Crystals of space group P3m1: calculated formation energy, Fermi velocity and lattice parameter a

Using PBE+D3(BJ) within CP2K, we calculated the formation energy, Fermi velocity and lattice parameter a of 6 crystals of space group P3m1. The results are collected in the table.

| crystal | formation energy (eV/atom) | mean Fermi velocity (×10⁵ m/s) | a (Å) |
|---|---|---|---|
| Hg2AsBr | -0.0993 | 6.510 | 4.129 |
| Cu2PI | 0.1116 | 4.398 | 3.778 |
| Hg2AsI | -0.0754 | 6.434 | 4.192 |
| GePbAs2 | 0.1334 | 3.707 | 3.997 |
| BaGeAs2 | -0.0810 | 2.350 | 4.293 |
| SrGeAs2 | -0.1069 | 1.932 | 4.261 |

Among the crystals considered, BaGeAs2 has the largest lattice parameter a (4.293 Å), while Cu2PI has the smallest (3.778 Å). A larger lattice parameter a is, for the most part, accompanied by a lower formation energy. A counterexample is given by Hg2AsI and Hg2AsBr. With a lattice parameter a of 4.192 Å, Hg2AsI exceeds Hg2AsBr (4.129 Å) in this respect, but its formation energy, -0.0754 eV/atom, is higher than the -0.0993 eV/atom found for Hg2AsBr.